The table collects revPBE results from VASP for the density and volume per atom of 10 crystals with the fcc structure.

```
crystal  density (g/cm³)  volume per atom (Å³)
Y                    4.4                 33.57
Sc                   2.9                 25.46
Ge                   6.1                 19.93
Ga                   5.9                 19.53
Ta                  15.8                 19.07
W                   18.4                 16.62
Zn                   6.9                 15.74
Re                  20.5                 15.10
Ru                  12.0                 13.99
Mn                   8.4                 10.91
```

The density ranges from 2.9 g/cm³ for Sc to 20.5 g/cm³ for Re. The density and the volume per atom run in opposite directions, with a higher density generally going with a smaller volume per atom. W departs from this trend: its density is higher than that of Mn (18.4 g/cm³ against 8.4 g/cm³), yet its volume per atom is larger (16.62 Å³ against 10.91 Å³). Mn has the smaller volume per atom, yet W is denser. This follows from the mean atomic masses, 183.8 u for W and 54.9 u for Mn: dividing mass by volume per atom gives the higher density for W.

Calculations with revPBE usually overestimate volumes slightly, which makes the densities slightly too low.